Computed band gaps of crystals of space group Cm

Using PBE0@PBE in GPAW, we computed the band gaps of 17 crystals of space group Cm. The table summarizes these results. All structures had been relaxed with PBE before these calculations. The calculations do not produce the mean atomic mass. We obtain it from the formula of each crystal. Whether every crystal here can be made is not settled by such calculations. Some of them are known only on paper.

| crystal | band gap (eV) | mean atomic mass (u) |
|---|---|---|
| Al3BP4 | 2.22 | 27 |
| Ga2B3P2N3 | 2.55 | 28 |
| CsAgH4SO5 | 5.17 | 30 |
| AlGa3O6 | 4.92 | 33 |
| MgZn3O4 | 3.76 | 36 |
| Si13Ge3 | 1.69 | 36 |
| AlGa3B2P6 | 2.22 | 37 |
| NaLi3Ta2Nb2O12 | 6.26 | 39 |
| Si7Ge3 | 1.68 | 41 |
| AlGaIn2N4 | 2.34 | 48 |
| Zn2CdO3 | 2.45 | 49 |
| HfSiN2O | 5.24 | 50 |
| Al3GaAs3P | 2.75 | 51 |
| Ga5AsP4 | 2.70 | 55 |
| Al12Sb3As8P | 2.62 | 55 |
| Ge3TeSeS | 1.46 | 76 |
| Zn3Te2S | 2.14 | 81 |

In this set, the band gap does not follow the mean atomic mass in any clear way. NaLi3Ta2Nb2O12 has the largest band gap in the table, at 6.26 eV. Ge3TeSeS has the smallest, at 1.46 eV.